The electron affinity and ionisation energy given here for 18 sheets that contain sulfur are calculated values, obtained with HSE06@PBE in GPAW. The crystal structures had previously been relaxed with r2SCAN+D3(BJ).

```
crystal                        form  electron affinity (eV)  ionisation energy (eV)
Pt2SnSe4S2                 2 layers                   4.327                    6.26
In2SeS                     3 layers                   3.692                    5.97
SnS2                       4 layers                   4.937                    7.30
MoS2                       2 layers                   3.811                    5.66
GeSnSe2S2                  2 layers                   5.433                    6.27
WSeS                   single layer                   3.260                    5.55
ZrHf2Se5S                  2 layers                   4.670                    6.09
ZrS3                       2 layers                   4.336                    6.49
SnSeS                  single layer                   4.961                    6.65
W2Se3S                 single layer                   3.252                    5.33
GaInSeS                single layer                   3.347                    5.86
GaS                        4 layers                   3.678                    6.19
GaIn3Se3S                  2 layers                   4.282                    6.12
SiS2                   single layer                   3.461                    6.25
PtSnSe2S2                  2 layers                   4.556                    6.38
HfS2                       3 layers                   4.782                    6.91
Bi2Te2S     turned 180°, Te over Te                   4.329                    5.54
Sn4TeSe4S3                 2 layers                   5.092                    6.33
```

- A general tendency is observed for the ionisation energy and the electron affinity to rise together.
- An exception is formed by SiS2 and Bi2Te2S: SiS2 has the higher ionisation energy (6.25 eV against 5.54 eV), yet its electron affinity is smaller (3.461 eV against 4.329 eV).
- Crystals that contain tin, 6 in number, average 6.53 eV in ionisation energy, while the remaining crystals average 6.00 eV.